# Calculated longitudinal speed of sound and formation energy of crystals that contain selenium

The table lists the longitudinal speed of sound and formation energy of 9 crystals that contain selenium. We calculate all values with PBE in VASP.

| crystal | longitudinal speed of sound (km/s) | formation energy (eV/atom) |
|---|---|---|
| Mg3Te2Se (P3m1) | 3.9 | −0.98 |
| Mg3Zn2CdSe6 (P3m1) | 4.2 | −0.95 |
| ZnAlGaSe4 (I-4) | 3.9 | −0.74 |
| Zn2Cd2Te3Se (R3m) | 3.4 | −0.49 |
| ZnBe3Se4 (P-43m) | 5.4 | −0.75 |
| Hg3TeSeS (P3m1) | 2.8 | −0.14 |
| ZnCd3Se4 (P-43m) | 3.7 | −0.64 |
| Sr4SeS3 (Pm-3m) | 4.8 | −2.12 |
| Pb3SeS2 (I4/mmm) | 3.4 | −0.55 |

ZnBe3Se4 has the highest longitudinal speed of sound in the table (5.4 km/s), and Hg3TeSeS has the lowest longitudinal speed of sound (2.8 km/s). A higher longitudinal speed of sound mostly goes with a lower formation energy in this set.

Compared with Mg3Te2Se, ZnBe3Se4 has a higher longitudinal speed of sound (5.4 km/s against 3.9 km/s), yet a higher formation energy (−0.75 eV/atom against −0.98 eV/atom), contrary to the trend. Averaged over the 3 crystals that contain tellurium, the longitudinal speed of sound is 3.4 km/s. The other crystals give a mean of 4.2 km/s.